Calculated values of Fermi velocities for 13 crystals that contain niobium follow. Method: LDA. Program: GPAW. Before these calculations, each structure was relaxed with PBEsol. Unlike the other columns, the mean atomic mass follows directly from the formula.

\begin{tabular}{lrr}
\hline
crystal & mean Fermi velocity (×10⁵ m/s) & mean atomic mass (u) \\
\hline
NbMnTlCo (F-43m) & 1.5 & 102.79 \\
Y2ZrNb (Pmm2) & 2.5 & 90.49 \\
YNbPd (I4mm) & 2.6 & 96.08 \\
TaNbN2 (P3m1) & 3.2 & 75.47 \\
NbSnC2 (P-4m2) & 4.1 & 58.91 \\
NbCu (CsCl type) & 4.2 & 78.23 \\
NbMoN2 (Pmm2) & 4.5 & 54.22 \\
NbWC (R3m) & 5.0 & 96.25 \\
NbC (zinc blende) & 5.3 & 52.46 \\
NbCu (R-3m) & 5.4 & 78.23 \\
NbWC (P3m1) & 6.3 & 96.25 \\
TaNbW2 (F-43m) & 7.2 & 160.38 \\
ZrNbCN (P4/mmm) & 7.8 & 52.54 \\
\hline
\end{tabular}

The Fermi velocity and the mean atomic mass show no consistent connection here. Range of the Fermi velocity: from 1.5 ×10⁵ m/s for NbMnTlCo to 7.8 ×10⁵ m/s for ZrNbCN.